## Calculated band gap, ionisation energy and electron affinity for films with (010) faces

Below are the band gap, ionisation energy and electron affinity of 8 films with (010) faces. All values were calculated with LDA in GPAW. The crystal structures had been relaxed with PBE before these calculations.

| crystal | crystal structure | film | band gap (eV) | ionisation energy (eV) | electron affinity (eV) |
|---|---|---|---|---|---|
| Zr2SO3(010) | – | 10 Å, S at the surface | 2.1 | 7.220 | 5.13 |
| AlGa2As3(010) | Imm2 | 12.2 Å | 0.9 | 5.303 | 4.40 |
| AlH3(010) | Pnnm | 11.1 Å | 2.5 | 6.164 | 3.69 |
| AlGa2As2P(010) | Imm2 | 18.0 Å | 0.9 | 5.237 | 4.31 |
| Zr2SeO3(010) | – | 10 Å, Se at the surface | 1.7 | 6.719 | 5.02 |
| Zn2Hg3Te4Se(010) | Cm | 6.7 Å | 1.0 | 5.331 | 4.37 |
| Al4GaAsP4(010) | Cm | 7.9 Å | 1.3 | 5.771 | 4.52 |
| ScInS3(010) | Cm | 3.8 Å | 2.0 | 6.428 | 4.45 |

The electron affinity of Zr2SO3(010), 5.13 eV, is the largest value in the table, and that of AlH3(010), 3.69 eV, is the smallest. As a tendency, the electron affinity increases with the ionisation energy, so crystals with a higher ionisation energy mostly show a larger electron affinity. AlH3(010) and AlGa2As3(010) break the pattern. The ionisation energy is 6.164 eV for AlH3(010) and 5.303 eV for AlGa2As3(010), yet the electron affinity of AlH3(010), 3.69 eV, is smaller than the 4.40 eV of AlGa2As3(010). Grouping the crystals shows that the 4 which contain aluminium reach a mean electron affinity of 4.23 eV, against 4.74 eV for the others.